Computed surface energy, density of states near the Fermi level and mean nearest-neighbour distance for films that contain gold

The table lists the surface energy, density of states near the Fermi level and mean nearest-neighbour distance of 6 films that contain gold, calculated with PBEsol in the unnamed plane-wave code.

```
crystal             crystal structure    film  surface energy (J/m²)  DOS within 0.2 eV of the Fermi level (states/eV per atom)  mean nearest-neighbour distance (Å)
Nb2Au3(110)                    I4/mmm   6.1 Å                    1.9                                                      0.816                                 2.79
AuPt(11-20)                   WC type   4.2 Å                    1.8                                                      1.225                                 2.65
AlAu2(001)                     I4/mmm   8.7 Å                    1.5                                                      0.333                                 2.71
In2Ni2Au(11-20)                  P3m1   8.6 Å                    1.2                                                      0.537                                 2.55
Cu2AuSn3(110)                    C2/m  12.4 Å                    0.9                                                      0.427                                 2.61
CoCu2Au3Sn6(10-10)              P-3m1   7.2 Å                    0.9                                                      0.570                                 2.62
```

Nb2Au3(110) had the largest mean nearest-neighbour distance, 2.79 Å, and In2Ni2Au(11-20) the smallest, 2.55 Å. Crystals with a higher surface energy mostly had a larger mean nearest-neighbour distance as well. In2Ni2Au(11-20) and CoCu2Au3Sn6(10-10) went against this. In2Ni2Au(11-20) had the higher surface energy, 1.2 J/m² against 0.9 J/m², but its mean nearest-neighbour distance, 2.55 Å, was smaller than the 2.62 Å of CoCu2Au3Sn6(10-10).